The table below lists the density and effective hole mass of 12 crystals that contain nitrogen. I calculated all values with revTPSS in VASP 6.6.1.

```
crystal           density (g/cm³)  hole mass (mₑ)
YSc4In3N8 (Pm)                6.1             0.6
Al2GaBN4 (I-42m)              4.2             0.6
ScBN2 (P3m1)                  3.4             1.1
Sc3GaN4 (P-43m)               3.9             2.5
Sc2GaN3 (I4/mmm)              5.1             0.3
Y2ScAlN4 (P-42m)              4.2             1.3
Sc4AlGaN6 (Cmmm)              4.6             0.3
Y2AlIn3N6 (Cm)                6.8             0.7
TaNbN2 (C2)                  11.5             0.2
Al2GaN3 (I4/mmm)              5.2             0.7
CaZn2N2 (P-3m1)               5.4             0.2
GaAl3N4 (P-43m)               4.0             1.0
```

Crystals with a higher density mostly turn out to have a smaller effective hole mass. Y2AlIn3N6 and Sc2GaN3 break the pattern. With 6.8 g/cm³, Y2AlIn3N6 has the higher density (against 5.1 g/cm³ for Sc2GaN3), while its effective hole mass of 0.7 mₑ is larger than the 0.3 mₑ of Sc2GaN3.